Below are the density and volume per atom for 18 crystals that contain cadmium, calculated with PBE as implemented in VASP 6.6.1. The mean atomic mass does not depend on the calculations at all, as it is fixed by the formula.

```
crystal   structure  density (g/cm³)  mean atomic mass (u)  volume per atom (Å³)
K2Cd           Pnnm              1.9                  63.5                 54.85
Mg2CdS3       I-4m2              3.0                  42.9                 24.02
Mg3CdS2        P6mm              3.1                  41.6                 22.23
CdS          P4/nmm              3.3                  72.2                 36.83
Mg3CdSe4         Cm              3.8                  62.7                 27.67
ZnCd3Te2       R-3m              3.9                 109.6                 46.94
KCd2P2        P-6m2              3.9                  65.2                 27.63
Be2CdSe3     Cmc2_1              4.9                  61.2                 20.73
Cd3Te2Se         P1              5.5                 111.9                 34.09
Zn3CdO         Cmmm              5.8                  64.9                 18.47
Cd4S          Im-3m              6.2                  96.3                 25.64
Cd2Te        P4/mmm              6.4                 117.5                 30.49
CdSnO2        P-6m2              6.4                  65.8                 17.04
CdHg3S4        P3m1              6.5                 105.3                 26.79
Cd2BiO2      P4/mmm              7.2                  93.2                 21.52
Cd2Cu2O       P-3m1              8.0                  73.6                 15.32
CdMo         P4/nmm              9.5                 104.2                 18.19
CdHg           Cmmm             10.4                 156.5                 25.09
```

As a rough rule in this table, the density is higher for crystals whose mean atomic mass is higher, although not every pair follows it. One pair that goes against the trend is ZnCd3Te2 and CdSnO2. The mean atomic mass is 109.6 u for ZnCd3Te2 and 65.8 u for CdSnO2, while the density is 3.9 g/cm³ and 6.4 g/cm³, so the density of ZnCd3Te2 is lower despite its higher mean atomic mass. Even with heavier atoms, ZnCd3Te2 is less dense than CdSnO2, because the atoms in ZnCd3Te2 take up more room (46.94 Å³ per atom against 17.04 Å³). Density is mean atomic mass divided by volume per atom, so the volume difference is what decides it. The density is highest for CdHg, at 10.4 g/cm³, and lowest for K2Cd, at 1.9 g/cm³. The mean density is 3.3 g/cm³ over the 3 crystals that contain magnesium and 6.0 g/cm³ over the others.

With PBE, volumes usually come out slightly larger than measured, so the densities are slightly too low.